Using CP2K, I obtained the densities of states near the Fermi level of 8 crystals of space group Pm at the LDA level. These calculated values are listed in the table. The structures used here had been relaxed with PBE+D3(BJ) in advance. The mean atomic mass follows from the formula and does not depend on the calculations.

| crystal | DOS within 0.2 eV of the Fermi level (states/eV per atom) | mean atomic mass (u) |
|---|---|---|
| Ga2Sb2Te5Se | 0.33 | 110 |
| ZrVTe2Se2 | 0.57 | 93 |
| ZrTiTe2Se2 | 0.32 | 92 |
| TiSnSe3S | 0.28 | 73 |
| VSnSe2S2 | 0.48 | 65 |
| ZrVSe2S2 | 0.54 | 61 |
| VGaSe2S2 | 0.51 | 57 |
| VAlSe2S2 | 0.43 | 50 |

The density of states near the Fermi level ranges from 0.28 states/eV per atom for TiSnSe3S to 0.57 states/eV per atom for ZrVTe2Se2. In this table I find no clear relation between the density of states near the Fermi level and the mean atomic mass. The mean density of states near the Fermi level is 0.51 states/eV per atom among the 5 crystals that contain vanadium and 0.31 states/eV per atom among those that do not.